**Crystals of space group Pmmm that contain aluminium compared by longitudinal speed of sound and lattice parameter a**

We calculate the longitudinal speed of sound and lattice parameter a of 7 crystals of space group Pmmm that contain aluminium. We use SevenNet-0 and run the calculations in SevenNet 0.13.0. The table below shows the results.

| crystal | longitudinal speed of sound (km/s) | a (Å) |
|---|---|---|
| AlGaPt10P2 | 4.0 | 3.95 |
| AlCuPd2 | 4.8 | 3.38 |
| TiTaAl2 | 5.0 | 2.92 |
| AlRhMo | 5.2 | 2.84 |
| AlCoRh | 5.3 | 2.86 |
| AlRhRu | 5.7 | 2.84 |
| Mn2ZnAl4Ni | 5.9 | 2.78 |

AlGaPt10P2 has the largest lattice parameter a in the table, at 3.95 Å. Mn2ZnAl4Ni has the smallest, at 2.78 Å. The table shows a trend. The lattice parameter a is usually smaller in crystals whose longitudinal speed of sound is higher. AlRhMo has a longitudinal speed of sound of 5.2 km/s and a lattice parameter a of 2.84 Å. AlCoRh has a higher longitudinal speed of sound, 5.3 km/s. Its lattice parameter a, 2.86 Å, is nonetheless larger. This pair goes against the trend.